We calculated the density of states near the Fermi level and volume per atom of 8 crystals of space group R3c using r2SCAN as implemented in the unnamed code. The table below collects the values.

```json
[
  {"crystal": "CaHgH3", "DOS within 0.2 eV of the Fermi level (states/eV per atom)": 0.18, "volume per atom (Å³)": 14.466},
  {"crystal": "VCrO3", "DOS within 0.2 eV of the Fermi level (states/eV per atom)": 0.18, "volume per atom (Å³)": 9.796},
  {"crystal": "SrHgF3", "DOS within 0.2 eV of the Fermi level (states/eV per atom)": 0.37, "volume per atom (Å³)": 18.797},
  {"crystal": "CaHgF3", "DOS within 0.2 eV of the Fermi level (states/eV per atom)": 0.45, "volume per atom (Å³)": 16.511},
  {"crystal": "CaHgI3", "DOS within 0.2 eV of the Fermi level (states/eV per atom)": 0.49, "volume per atom (Å³)": 40.215},
  {"crystal": "CaHgBr3", "DOS within 0.2 eV of the Fermi level (states/eV per atom)": 0.52, "volume per atom (Å³)": 33.054},
  {"crystal": "RuBiO3", "DOS within 0.2 eV of the Fermi level (states/eV per atom)": 0.62, "volume per atom (Å³)": 12.122},
  {"crystal": "TiCrO3", "DOS within 0.2 eV of the Fermi level (states/eV per atom)": 0.72, "volume per atom (Å³)": 10.070}
]
```

Across these crystals, the density of states near the Fermi level and the volume per atom appeared to vary independently.